# Calculated band gap and mean nearest-neighbour distance of crystals that contain calcium

The table below lists the band gap and mean nearest-neighbour distance of 18 crystals that contain calcium, as calculated with PW91 in GPAW.

| crystal | structure | band gap (eV) | mean nearest-neighbour distance (Å) |
|---|---|---|---|
| CaPdF6 | R-3 | 2.083 | 1.981 |
| CaMoO3 | cubic perovskite | 0.000 | 2.137 |
| SrCaZrTiO6 | F-43m | 2.452 | 2.146 |
| Sr2CaMoO6 | Fm-3m | 2.041 | 2.153 |
| Ca2InAgO4 | P4/mmm | 1.303 | 2.171 |
| CaSnO3 | cubic perovskite | 1.531 | 2.193 |
| CaF2 | rutile | 6.841 | 2.274 |
| CaF2 | fluorite | 7.206 | 2.381 |
| CaF2 | P4/mmm | 5.192 | 2.401 |
| SrCaF4 | R-3m | 6.859 | 2.411 |
| CaO | rock salt | 3.700 | 2.415 |
| CaClF | P4/nmm | 5.657 | 2.569 |
| CaPdBr6 | R-3 | 0.712 | 2.575 |
| CaS | rock salt | 2.398 | 2.855 |
| CaSe | rock salt | 2.103 | 2.979 |
| CaAg3 | Cu3Au type | 0.000 | 3.103 |
| CaAg | CsCl type | 0.000 | 3.213 |
| Ca3Ag | Cu3Au type | 0.000 | 3.564 |

No clear relation between band gap and mean nearest-neighbour distance is apparent in this table. Separating the 6 crystals that contain fluorine from the rest gives mean band gaps of 5.640 eV and 1.353 eV, respectively. A monotonic decrease in band gap is seen down the group in the series CaO 3.700 eV, CaS 2.398 eV, CaSe 2.103 eV. The band gap is nearly the same for CaPdF6 and CaSe (2.083 eV and 2.103 eV), but their mean nearest-neighbour distances differ clearly, at 1.981 Å and 2.979 Å.